**Point defects in crystals that contain strontium, calculated change in volume per atom and distance to the site's neighbours**

The table lists 11 point defects in crystals that contain strontium with their change in volume per atom and distance to the site's neighbours, calculated with PET-MAD-S 1.6 in UPET.

```json
[
  {"crystal": "SrB6", "crystal structure": "Pm-3m", "defect": "Na-doped, cell of 56 atoms", "change in volume (%)": -0.56, "mean distance to neighbours (Å)": 3.07},
  {"crystal": "Ba2SrSi6", "crystal structure": "P-1", "defect": "K-doped, cell of 36 atoms", "change in volume (%)": -0.13, "mean distance to neighbours (Å)": 3.70},
  {"crystal": "Sr3LaSi8", "crystal structure": "R32", "defect": "As-doped, cell of 24 atoms", "change in volume (%)": 1.45, "mean distance to neighbours (Å)": 2.54},
  {"crystal": "SrAg4Sb2", "crystal structure": "R-3m", "defect": "Se-doped, cell of 28 atoms", "change in volume (%)": -0.71, "mean distance to neighbours (Å)": 3.16},
  {"crystal": "Sr2ZrTiO6", "crystal structure": "I4/m", "defect": "Sc-doped, cell of 40 atoms", "change in volume (%)": 1.52, "mean distance to neighbours (Å)": 2.08},
  {"crystal": "Sr2TiNbO6", "crystal structure": "I4/m", "defect": "Ca-doped, cell of 30 atoms", "change in volume (%)": -0.99, "mean distance to neighbours (Å)": 2.78},
  {"crystal": "Sr2Al2GaGe", "crystal structure": "Pmm2", "defect": "Zn-doped, cell of 24 atoms", "change in volume (%)": -0.01, "mean distance to neighbours (Å)": 2.46},
  {"crystal": "Ba3SrSi8", "crystal structure": "C2/m", "defect": "In-doped, cell of 36 atoms", "change in volume (%)": 1.73, "mean distance to neighbours (Å)": 2.60},
  {"crystal": "SrCd2AsP", "crystal structure": "P4mm", "defect": "25% Ag", "change in volume (%)": -2.38, "mean distance to neighbours (Å)": 2.89},
  {"crystal": "SrAl2Si2", "crystal structure": "P-3m1", "defect": "Cd-doped, cell of 30 atoms", "change in volume (%)": 1.18, "mean distance to neighbours (Å)": 2.67},
  {"crystal": "SrGa2NiPt", "crystal structure": "P4/nmm", "defect": "Au-doped, cell of 30 atoms", "change in volume (%)": 1.79, "mean distance to neighbours (Å)": 2.59}
]
```

Distance to the site's neighbours: maximum for K-doped Ba2SrSi6 (3.70 Å), minimum for Sc-doped Sr2ZrTiO6 (2.08 Å). The distance to the site's neighbours and the change in volume per atom tend to move in opposite directions. Against the tendency, the change in volume per atom of K-doped Ba2SrSi6 is larger than that of Ca-doped Sr2TiNbO6 (−0.13 % against −0.99 %), although K-doped Ba2SrSi6 has the larger distance to the site's neighbours (3.70 Å against 2.78 Å).